# Crystals of space group C2: Young's modulus and lattice parameter c

For 12 crystals of space group C2, the Young's modulus and lattice parameter c were calculated with r2SCAN using VASP and are given below.

```
crystal,Young's modulus (GPa),c (Å)
Al3GaRu2,280,4.961
Al3GaFe2,240,4.815
LaYSi2O7,127,4.734
Cd2Ge2AsP3,94,5.836
Ga2Cu2TeS3,92,5.516
Si2GeO6,86,5.500
Cd2Si2SbAs3,82,6.068
Cd2Sn2AsP3,78,5.999
Al2Ag2SO3,76,5.557
Mg2Ge2SbAs2P,72,6.044
TiGe2O6,40,5.773
In2Ag2TeSe3,38,6.273
```

Values of Young's modulus extend from 38 GPa, calculated for In2Ag2TeSe3, up to 280 GPa, calculated for Al3GaRu2. A general tendency is observed for the Young's modulus to fall as the lattice parameter c rises. An exception is formed by Cd2Si2SbAs3 and TiGe2O6: Cd2Si2SbAs3 has the larger lattice parameter c (6.068 Å against 5.773 Å), yet its Young's modulus is higher (82 GPa against 40 GPa). The 3 crystals that contain gallium have a mean Young's modulus of 204 GPa, against 77 GPa for the remaining ones. It cannot be concluded from these calculations that all of the crystals can be made. Some exist only on paper.